This table records the Fermi velocity and longitudinal speed of sound obtained for 11 crystals of two elements. All values were calculated with HSE06 in the unnamed code.

```
crystal     structure  mean Fermi velocity (×10⁵ m/s)  longitudinal speed of sound (km/s)
V2Al           I4/mmm                           4.566                                7.74
V2Ga           I4/mmm                           4.730                                6.70
Nb2Ru          I4/mmm                           5.475                                5.87
TaPd             R-3m                           5.529                                4.35
VRh3       Cu3Au type                           6.510                                6.92
VMo         CsCl type                           7.980                                5.98
Cd2Si    antifluorite                           9.367                                3.81
GaPd        CsCl type                          10.387                                4.31
Zn2Si    antifluorite                          10.467                                4.87
Zn2Sn    antifluorite                          12.347                                3.21
CuAg             Pmmn                          12.349                                3.83
```

Of all entries, the longitudinal speed of sound of V2Al was highest (7.74 km/s), and that of Zn2Sn was lowest (3.21 km/s). Fermi velocity and longitudinal speed of sound tended to move in opposite directions: where the Fermi velocity was higher, the longitudinal speed of sound was mostly lower. Against this tendency, the longitudinal speed of sound of VRh3 (6.92 km/s) was higher than that of Nb2Ru (5.87 km/s), even though its Fermi velocity was higher (6.510 ×10⁵ m/s against 5.475 ×10⁵ m/s).